The table lists 12 point defects in crystals that contain silicon with their change in volume per atom and distance to the site's neighbours. All values were calculated with SevenNet-l3i5+D3(BJ) in SevenNet.

```
crystal	crystal structure	defect	change in volume (%)	mean distance to neighbours (Å)
SiSe2	Ibam	8.33% B	-2.247	2.0870
Ag2HgSiTe2Se2	C2	Cu-doped, cell of 32 atoms	-2.610	2.5220
SiGe9	I-4m2	In-doped, cell of 50 atoms	1.323	2.6176
K6Si2O7	P2_1/c	N-doped, cell of 30 atoms	1.391	1.7557
SiO2	rutile	12.5% F	3.067	1.9648
SrSi2	P4_132	6.25% Ge	0.769	2.4677
CoSi	P2_13	12.5% Al	3.868	2.5563
LaLuSi2O7	C2	25% Al	1.480	1.7637
Si2SnC3	Imm2	N-doped, cell of 30 atoms	-0.802	1.8641
Si5GeN8	Pm	O-doped, cell of 42 atoms	-0.008	1.8197
SiC	P6_3mc	N-doped, cell of 32 atoms	-0.292	1.9010
Si3SnO8	Cmmm	3.12% N	0.536	1.8103
```

Knowing the distance to the site's neighbours of a crystal here gives no clear hint about its change in volume per atom. Cu-doped Ag2HgSiTe2Se2 and CoSi with 12.5% Al have nearly the same distance to the site's neighbours, at 2.5220 Å and 2.5563 Å. Their values of the change in volume per atom differ clearly, at -2.610 % and 3.868 %.